# Computed mean nearest-neighbour distance, band gap, birefringence and electronic permittivity for crystals of space group P-3m1 that contain oxygen

Below are 8 crystals of space group P-3m1 that contain oxygen with their mean nearest-neighbour distance, band gap, birefringence and electronic permittivity. We computed them with PBE, using VASP 6.6.1.

| crystal | mean nearest-neighbour distance (Å) | band gap (eV) | birefringence, extraordinary less ordinary index | electronic relative permittivity |
|---|---|---|---|---|
| Ba3Nb2ZnO9 | 2.1776 | 2.908 | -0.03 | 5.09 |
| Ba3HfTi2O9 | 2.1800 | 2.130 | -0.01 | 5.87 |
| K3AgSe2O8 | 1.9576 | 2.062 | -0.02 | 3.02 |
| La2SO2 | 2.5486 | 3.072 | 0.02 | 5.23 |
| Lu2SO2 | 2.3513 | 3.087 | -0.02 | 5.05 |
| Mg2ZnO3 | 2.1277 | 2.892 | -0.02 | 3.74 |
| Sr2CaO3 | 2.5285 | 3.326 | 0.00 | 3.82 |
| Ba3MgNb2O9 | 2.1813 | 2.784 | -0.04 | 4.83 |

Of all crystals here, La2SO2 has the largest mean nearest-neighbour distance (2.5486 Å) and K3AgSe2O8 the smallest mean nearest-neighbour distance (1.9576 Å). A larger band gap tends to go with a larger mean nearest-neighbour distance.

Not all crystals follow this. Ba3Nb2ZnO9 has a larger band gap than Ba3MgNb2O9, 2.908 eV against 2.784 eV. Its mean nearest-neighbour distance, 2.1776 Å, is still smaller than the 2.1813 Å of Ba3MgNb2O9. A further case is Mg2ZnO3 against Ba3HfTi2O9. With 2.892 eV, Mg2ZnO3's band gap is larger than the 2.130 eV of Ba3HfTi2O9. Even so, Mg2ZnO3's mean nearest-neighbour distance of 2.1277 Å is smaller than the 2.1800 Å of Ba3HfTi2O9.